We calculated the electron affinity, ionisation energy and minimum direct gap of 13 films with (010) faces that contain tellurium with HSE06, using VASP 6.6.1, and collected the results in the table below. Prior to these calculations, the structures were relaxed with r2SCAN.

<table>
<tr><th>crystal</th><th>crystal structure</th><th>film</th><th>electron affinity (eV)</th><th>ionisation energy (eV)</th><th>minimum direct gap (eV)</th></tr>
<tr><td>Zn5Te4Se(010)</td><td>Cm</td><td>4.2 Å</td><td>2.7</td><td>6.0</td><td>3.30</td></tr>
<tr><td>Pb4Te2SeS(010)</td><td>C2/m</td><td>4.4 Å</td><td>3.2</td><td>5.2</td><td>2.08</td></tr>
<tr><td>Mg2Zn2CdTe5(010)</td><td>Imm2</td><td>8.9 Å</td><td>3.2</td><td>6.0</td><td>2.73</td></tr>
<tr><td>Sc2Ge2Te4Se(010)</td><td>Cm</td><td>11.5 Å</td><td>3.5</td><td>5.3</td><td>1.89</td></tr>
<tr><td>Zn2CdHg3Te6(010)</td><td>Cm</td><td>6.7 Å</td><td>3.6</td><td>5.9</td><td>2.30</td></tr>
<tr><td>GeSnSb2Te5(010)</td><td>Cm</td><td>6.2 Å</td><td>3.7</td><td>4.8</td><td>1.18</td></tr>
<tr><td>Ge2Sb2Te5(010)</td><td>Cm</td><td>6.0 Å</td><td>3.7</td><td>4.8</td><td>1.05</td></tr>
<tr><td>ZnHg2Te3(010)</td><td>Imm2</td><td>6.9 Å</td><td>3.8</td><td>5.5</td><td>1.71</td></tr>
<tr><td>Sn2Te5(010)</td><td>C2/m</td><td>10.7 Å</td><td>3.9</td><td>4.8</td><td>0.88</td></tr>
<tr><td>Sc2GeTe3Se(010)</td><td>Imm2</td><td>14.5 Å</td><td>3.9</td><td>4.8</td><td>0.96</td></tr>
<tr><td>PbTe(010)</td><td>NiAs type</td><td>7.7 Å</td><td>4.0</td><td>5.1</td><td>1.09</td></tr>
<tr><td>ZnCd2Hg3Te3S3(010)</td><td>Cm</td><td>6.5 Å</td><td>4.1</td><td>5.9</td><td>1.80</td></tr>
<tr><td>Pb3TeSe2(010)</td><td>C2/c</td><td>19.8 Å</td><td>4.1</td><td>5.0</td><td>0.87</td></tr>
</table>

In general, a larger minimum direct gap went together with a higher ionisation energy, although not in every case. One deviation concerned GeSnSb2Te5(010) and Pb3TeSe2(010). Although GeSnSb2Te5(010) had the larger minimum direct gap, with 1.18 eV against 0.87 eV, its ionisation energy (4.8 eV) was lower than that of Pb3TeSe2(010) (5.0 eV).